### Results for crystals of space group Cm: formation energy, mean nearest-neighbour distance and density

The table below lists the formation energy, mean nearest-neighbour distance and density of 8 crystals of space group Cm, calculated with PBE in VASP.

```
crystal      formation energy (eV/atom)  mean nearest-neighbour distance (Å)  density (g/cm³)
HfWN                              −0.78                                2.131             15.3
Zn2Cd2HgSe5                       −0.56                                2.567              5.8
Ge5Te4S                           −0.10                                2.740              5.6
GaIn4Sb2As3                       −0.18                                2.664              5.3
MgCd6Te6Se                        −0.54                                2.801              5.2
Si3Ge5Sn2                          0.06                                2.472              4.6
AlGa3In2P6                        −0.38                                2.409              4.0
Mg10Al3Tl                          0.00                                2.900              2.8
```

The formation energy and the density show a broad tendency to run in opposite directions. Crystals with a higher formation energy mostly have a lower density. A counterexample is provided by Ge5Te4S and MgCd6Te6Se. The former has the higher formation energy, −0.10 eV/atom as opposed to −0.54 eV/atom, but the higher density, 5.6 g/cm³ as opposed to 5.2 g/cm³. The formation energy ranges from −0.78 eV/atom for HfWN to 0.06 eV/atom for Si3Ge5Sn2.